## Density of states near the Fermi level, volume per atom and lattice parameter c of crystals of space group P6/mmm

For 7 crystals of space group P6/mmm, density of states near the Fermi level, volume per atom and lattice parameter c were calculated with revPBE in Quantum ESPRESSO 7.5, and the table gives the results.

```
crystal  DOS within 0.2 eV of the Fermi level (states/eV per atom)  volume per atom (Å³)   c (Å)
TlBi2                                                          0.5                  33.4  3.4649
TlPb2                                                          0.6                  33.0  3.4640
In2Tl                                                          0.5                  30.0  3.4335
NbGa2                                                          0.5                  16.7  2.8097
NbAl2                                                          0.6                  16.5  2.8320
NbB2                                                           0.4                   9.3  3.3395
NbC2                                                           0.5                   9.2  3.1137
```

The volume per atom is largest for TlBi2 and smallest for NbC2. Crystals with a larger lattice parameter c mostly have a larger volume per atom as well. NbB2 and NbGa2 go against this tendency. The lattice parameter c of NbB2 is 3.3395 Å and that of NbGa2 is 2.8097 Å, but the volume per atom of NbB2, 9.3 Å³, is smaller than that of NbGa2, 16.7 Å³. Averaged over the 4 crystals that contain niobium, the volume per atom is 12.9 Å³, against 32.1 Å³ for the rest. revPBE usually overestimates volumes slightly and therefore underestimates densities slightly.